Crystals of space group Cm compared by volume per atom and density

The values of volume per atom and density in this table are calculated, not measured. They come from PET-OMAD-S runs in UPET 0.3.1 for 10 crystals of space group Cm. Unlike the other columns, the mean atomic mass follows directly from the formula.

\begin{tabular}{lrrr}
\hline
crystal & volume per atom (Å³) & mean atomic mass (u) & density (g/cm³) \\
\hline
Sr3Ca4 & 45.046 & 60.45 & 2.23 \\
Al3GaSb3As & 27.356 & 73.86 & 4.48 \\
CdGeP2 & 22.734 & 61.75 & 4.51 \\
AlIn3AsP3 & 24.661 & 67.41 & 4.54 \\
Zn2Cd3Se2S3 & 23.584 & 72.21 & 5.08 \\
YAlGaInN4 & 13.726 & 44.56 & 5.39 \\
Ga3In3Sb5P & 29.803 & 99.45 & 5.54 \\
TaNb3Al8 & 15.857 & 56.29 & 5.89 \\
Ta3Nb3As2P4 & 16.038 & 91.28 & 9.45 \\
TaVF & 13.408 & 83.63 & 10.36 \\
\hline
\end{tabular}

The volume per atom ranges from 13.408 Å³ for TaVF to 45.046 Å³ for Sr3Ca4. A larger volume per atom usually goes with a lower density here. This is a tendency, not a strict rule. Ga3In3Sb5P and CdGeP2 do not fit the tendency. The volume per atom is 29.803 Å³ for Ga3In3Sb5P and 22.734 Å³ for CdGeP2. The density is 5.54 g/cm³ for Ga3In3Sb5P and 4.51 g/cm³ for CdGeP2, so the density of Ga3In3Sb5P is higher. The mean atomic mass of Ga3In3Sb5P is 99.45 u. For CdGeP2 it is 61.75 u. This is why Ga3In3Sb5P is the denser of the two despite its larger volume per atom. Density is mean atomic mass divided by volume per atom. Averaged over the 3 crystals that contain tantalum, the volume per atom is 15.101 Å³. Averaged over all others, it is 26.701 Å³. TaNb3Al8 and Ta3Nb3As2P4 are close in volume per atom: 15.857 Å³ and 16.038 Å³. In density they are far apart: 5.89 g/cm³ and 9.45 g/cm³.

The calculations say nothing about whether these crystals can be made. Some have only been computed.